Computed maximum atomic spin moment and gap between filled and empty levels for a set of point defects in crystals that contain chlorine

For 13 point defects in crystals that contain chlorine, the maximum atomic spin moment and gap between filled and empty levels were calculated with HSE06@PBE using GPAW, and the results are collected in the following table. The geometries were taken from an earlier relaxation with PBEsol.

```
crystal   crystal structure                                                                defect  max. spin moment of an atom (μB)  gap between filled and empty levels (eV)
AlH6ClO4               C2/c                                             S-doped, cell of 48 atoms                             0.454                                       2.1
LiCl                   R-3m                        6.25% S, +1% biaxial strain in the (111) plane                             0.406                                       1.7
Cs2HfCl6              Fm-3m                                          Hf vacancy, cell of 35 atoms                             0.393                                       2.4
CaCl2                  Pnnm                                             Y-doped, cell of 24 atoms                             0.377                                       1.0
Rb2ICl               P4/mmm                                            Se-doped, cell of 32 atoms                             0.312                                       1.6
K2PdCl4              P4/mmm                                            Sb-doped, cell of 28 atoms                             0.297                                       1.5
CsCl              CsCl type                                      F interstitial, cell of 33 atoms                             0.295                                       1.9
Li5BrCl4               Immm                                     Cl interstitial, cell of 31 atoms                             0.214                                       1.7
Cs2SnCl6              Fm-3m                                          Cl vacancy, cell of 35 atoms                             0.203                                       0.9
Sr2NCl                 R-3m  Sr vacancy, +1% biaxial strain in the (0001) plane, cell of 27 atoms                             0.185                                       0.8
Rb2SnCl6              Fm-3m                                   Cl-on-Sn antisite, cell of 36 atoms                             0.183                                       1.4
BaHCl                P4/nmm                                      H interstitial, cell of 25 atoms                             0.058                                       0.9
NaCl              rock salt                                          Cl vacancy, cell of 53 atoms                             0.014                                       0.9
```

The maximum atomic spin moment ranges from 0.014 μB for the Cl vacancy in NaCl to 0.454 μB for S-doped AlH6ClO4. Sorting the crystals by gap between filled and empty levels reveals a general tendency for the maximum atomic spin moment to be larger where the gap between filled and empty levels is larger. Comparing the Cl interstitial in Li5BrCl4 with Y-doped CaCl2 shows a departure from the tendency: the Cl interstitial in Li5BrCl4 has the larger gap between filled and empty levels (1.7 eV versus 1.0 eV) but the smaller maximum atomic spin moment (0.214 μB versus 0.377 μB). Another such case concerns the F interstitial in CsCl and Se-doped Rb2ICl. Of the two, the F interstitial in CsCl has the larger gap between filled and empty levels, 1.9 eV as opposed to 1.6 eV. Even so, its maximum atomic spin moment is smaller, with 0.295 μB for the F interstitial in CsCl and 0.312 μB for Se-doped Rb2ICl.